The values of band gap and electron affinity shown here for 6 sheets that contain sulfur were obtained from calculations with PBE+D4, run in VASP 6.6.1. Structural relaxation was carried out in advance with PBE+D3(BJ), and the values were calculated for those structures.

```
crystal                 form  band gap (eV)  electron affinity (eV)
In2SeS              2 layers          1.263                   4.489
Ga2SeS              2 layers          1.751                   3.940
GaS       parallel, S over S          2.258                   3.814
InS                 4 layers          1.081                   4.785
BiSbS2I2            2 layers          1.525                   4.011
In3Se2S         single layer          1.722                   4.363
```

On the whole, band gap and electron affinity move in opposite directions here: where the band gap is larger, the electron affinity is mostly smaller. The comparison of In3Se2S with BiSbS2I2 runs against the tendency: the band gap of In3Se2S is larger (1.722 eV against 1.525 eV), whereas its electron affinity is larger (4.363 eV against 4.011 eV). In electron affinity, the table spans from GaS, at 3.814 eV, up to InS, at 4.785 eV.